# Table of effective electron mass and effective hole mass for crystals of two elements

PW91 calculations in PySCF supply the effective electron mass and effective hole mass for the 8 crystals of two elements of this table. Before these calculations, the structures had been relaxed with PBE. The column of mean atomic mass is taken from the formula of each crystal.

```
crystal    structure  mean atomic mass (u)  electron mass (mₑ)  hole mass (mₑ)
MgSe       rock salt                  51.6               0.277            0.35
Si5Sn           P31m                  43.2               0.281            0.21
SiC      zinc blende                  20.0               0.285            0.50
MgO        rock salt                  20.2               0.331            0.87
HgTe          P3_221                 164.1               0.424            0.63
Cs2Te3        Cmc2_1                 129.7               0.528            1.03
Cs2Se3        Cmc2_1                 100.5               0.544            2.51
HgSe          P3_221                 139.8               0.684            2.47
```

A larger effective electron mass mostly goes with a larger effective hole mass. Compared with MgSe, Si5Sn has the larger effective electron mass (0.281 mₑ against 0.277 mₑ) and still the smaller effective hole mass (0.21 mₑ against 0.35 mₑ). The 3 crystals that contain selenium have a mean effective hole mass of 1.78 mₑ. The others average 0.65 mₑ.